Computed lattice parameter c, volume per atom and Fermi velocity for crystals of space group I4/mmm

This table contains lattice parameter c, volume per atom and Fermi velocity of 7 crystals of space group I4/mmm, computed at the PBE+SOC level with VASP 6.6.1. The mean atomic mass is derived from the chemical formula rather than from the calculations.

| crystal | c (Å) | volume per atom (Å³) | mean atomic mass (u) | mean Fermi velocity (×10⁵ m/s) |
|---|---|---|---|---|
| TiAl3 | 8.616 | 15.93 | 32.20 | 4.55 |
| TiGa3 | 8.817 | 15.92 | 64.26 | 5.38 |
| TiRu3 | 7.818 | 14.25 | 87.77 | 3.28 |
| NbW2 | 9.703 | 16.65 | 153.53 | 7.67 |
| W2Mo | 9.514 | 15.91 | 154.54 | 7.03 |
| TiIr3 | 7.787 | 14.66 | 156.13 | 3.46 |
| TaW2 | 9.701 | 16.62 | 182.88 | 7.18 |

Where the Fermi velocity is higher, the lattice parameter c is usually larger too. One exception is given by TiIr3 and TiRu3, with values of Fermi velocity of 3.46 ×10⁵ m/s and 3.28 ×10⁵ m/s and values of lattice parameter c of 7.787 Å and 7.818 Å. Here the crystal with the higher Fermi velocity, TiIr3, has the smaller lattice parameter c. The 4 crystals that contain titanium have a mean Fermi velocity of 4.17 ×10⁵ m/s, against 7.29 ×10⁵ m/s for the remaining crystals. The Fermi velocity ranges from 3.28 ×10⁵ m/s for TiRu3 to 7.67 ×10⁵ m/s for NbW2.